We begin with a table of 6 films with (11-20) faces that contain tellurium, giving the band gap, ionisation energy and electron affinity of each as calculated with PBEsol in the program PySCF 2.15.1. Before these calculations were made, each structure was relaxed using PBE.

| crystal | crystal structure | film | band gap (eV) | ionisation energy (eV) | electron affinity (eV) |
|---|---|---|---|---|---|
| ZnTe(11-20) | wurtzite | 4.4 Å | 2.820 | 5.6 | 2.8 |
| CdTe(11-20) | wurtzite | 11.7 Å | 1.423 | 5.3 | 3.9 |
| GeSn2Te2Se(11-20) | P3m1 | 4.3 Å | 0.904 | 4.8 | 3.9 |
| SnPb2TeS2(11-20) | P3m1 | 8.7 Å | 0.887 | 4.3 | 3.4 |
| Hg3TeSeS(11-20) | P3m1 | 6.7 Å | 0.761 | 5.2 | 4.5 |
| GeTe(11-20) | R3m | 16.9 Å | 0.668 | 4.8 | 4.1 |

Of all the crystals listed, Hg3TeSeS(11-20) has the largest electron affinity (4.5 eV) and ZnTe(11-20) the smallest (2.8 eV). The band gap and the electron affinity broadly move in opposite directions: the crystals with a larger band gap are, for the most part, those with a smaller electron affinity. This does not hold for every pair. Although the band gap of CdTe(11-20) (1.423 eV) is larger than that of SnPb2TeS2(11-20) (0.887 eV), the electron affinity of CdTe(11-20) is larger: 3.9 eV against 3.4 eV.